# Distance to the site's neighbours and change in volume per atom: point defects in crystals that contain germanium

This table holds calculated distance to the site's neighbours and change in volume per atom for 6 point defects in crystals that contain germanium. The method is LDA, and the program is VASP 6.6.1.

```
crystal	crystal structure	defect	mean distance to neighbours (Å)	change in volume (%)
Si5Ge7	Cm	20% In	2.564	4.428
Si5Ge4Sn	Imm2	20% Ga	2.423	1.295
Si2GeSn	P-4m2	Bi-doped, +2.4% biaxial strain in the (001) plane, cell of 32 atoms	2.704	1.095
TaSi3Ge4	P-43m	8.33% Al	2.499	0.233
ZnGeP2	I-42d	Al-doped, cell of 32 atoms	2.337	0.069
CdGeBi2	P-4m2	12.5% Sn	2.980	-1.216
```

The change in volume per atom ranges from −1.216 % for CdGeBi2 with 12.5% Sn up to 4.428 % for Si5Ge7 with 20% In. In this table the distance to the site's neighbours and the change in volume per atom show no clear relation.